**Calculated change in volume per atom, substitution energy and distance to the site's neighbours for mercury-doped crystals**

The change in volume per atom, substitution energy and distance to the site's neighbours of 15 mercury-doped crystals are tabulated below. I obtained them from calculations with PET-OMat-S, carried out in UPET 0.3.1.

```
crystal     crystal structure                                                                 defect  change in volume (%)  substitution energy (eV)  mean distance to neighbours (Å)
Li4AgCl5                 R-3m                                             Hg-doped, cell of 30 atoms                   4.6                       3.8                           3.0060
SiB3                     Imma                                             Hg-doped, cell of 64 atoms                   3.1                       5.7                           2.2620
ScGaCu2O4               P-3m1                                             Hg-doped, cell of 32 atoms                   2.4                       9.2                           2.3136
Ga3InCu4O8               P2/m                                             Hg-doped, cell of 32 atoms                   2.1                       1.5                           2.0873
MgCu2GeTe4              I-42m                                             Hg-doped, cell of 40 atoms                   2.1                       0.3                           2.8599
NbAl10W                  P312                                             Hg-doped, cell of 48 atoms                   1.2                       1.8                           2.8816
Sc5In2N7                 Immm                                             Hg-doped, cell of 28 atoms                   1.0                       2.9                           2.4328
Y2ScInN4                I-4m2                                             Hg-doped, cell of 32 atoms                   0.8                       2.6                           2.4957
GaAlSb2                    Cm  Hg-doped, −1.5% biaxial strain in the (11-20) plane, cell of 32 atoms                   0.6                       0.8                           2.7767
GaSb                      R3m    Hg-doped, −1.5% biaxial strain in the (111) plane, cell of 32 atoms                   0.5                       0.7                           2.7691
ZnCd2S3                  P3m1                                             Hg-doped, cell of 24 atoms                   0.2                       1.1                           2.5716
CdTe                 wurtzite                                             Hg-doped, cell of 36 atoms                   0.1                       0.6                           2.8796
CdSiAs2                 I-42d                                             Hg-doped, cell of 40 atoms                   0.1                       0.5                           2.6855
AlInP2                    R3m                                             Hg-doped, cell of 28 atoms                   0.0                       1.3                           2.5415
GaIn2Sb3                 P3m1                                             Hg-doped, cell of 24 atoms                  -0.6                       0.6                           2.8138
```

No crystal in the table exceeds Hg-doped ScGaCu2O4 in substitution energy (9.2 eV), and none falls below Hg-doped MgCu2GeTe4 (0.3 eV). The data show a positive link between change in volume per atom and substitution energy, although some crystals may not follow it. An example against the trend: Hg-doped MgCu2GeTe4 has a larger change in volume per atom than Hg-doped AlInP2, 2.1 % compared with 0.0 %, and still a lower substitution energy, 0.3 eV compared with 1.3 eV. Crystals that contain scandium (3 of them) average 4.9 eV in substitution energy, while the remaining ones average 1.6 eV. I treat the defects as neutral, with energies for exchanging atoms with the pure elements.